Entropy at 298 K, bulk modulus and formation energy for a set of crystals of space group R-3m

The following values of entropy at 298 K, bulk modulus and formation energy were computed for 16 crystals of space group R-3m. All calculations were performed with PET-OMAD-S in UPET 0.3.1.

| crystal | entropy at 298 K (J/(K·mol of atoms)) | bulk modulus (GPa) | formation energy (eV/atom) |
|---|---|---|---|
| NaSbTe2 | 48 | 30 | -0.43 |
| CdSnSe2 | 47 | 59 | -0.46 |
| CsBiS2 | 43 | 39 | -0.82 |
| K4ZnP2 | 42 | 18 | -0.38 |
| K3Cu3P2 | 39 | 28 | -0.30 |
| LiYS2 | 29 | 51 | -1.92 |
| GaInN2 | 23 | 195 | 0.04 |
| YSc2InN4 | 19 | 177 | -1.44 |
| Nb2MoB6 | 15 | 256 | -0.63 |
| ZrTa2B6 | 15 | 258 | -0.86 |
| Y2MgB6 | 14 | 150 | -0.44 |
| Ta2VB6 | 14 | 253 | -0.73 |
| Nb2VB6 | 13 | 245 | -0.76 |
| NbV2B6 | 12 | 253 | -0.76 |
| HfTi2B6 | 11 | 224 | -1.08 |
| Ti2TaB6 | 11 | 242 | -1.02 |

As a rule, though not without exceptions, the bulk modulus is lower for those crystals whose entropy at 298 K is higher. If ZrTa2B6 is compared with HfTi2B6, the tendency is seen to be reversed. The entropy at 298 K of ZrTa2B6 (15 J/(K·mol of atoms)) is higher than that of HfTi2B6 (11 J/(K·mol of atoms)), whereas its bulk modulus (258 GPa) is higher than that of HfTi2B6 (224 GPa).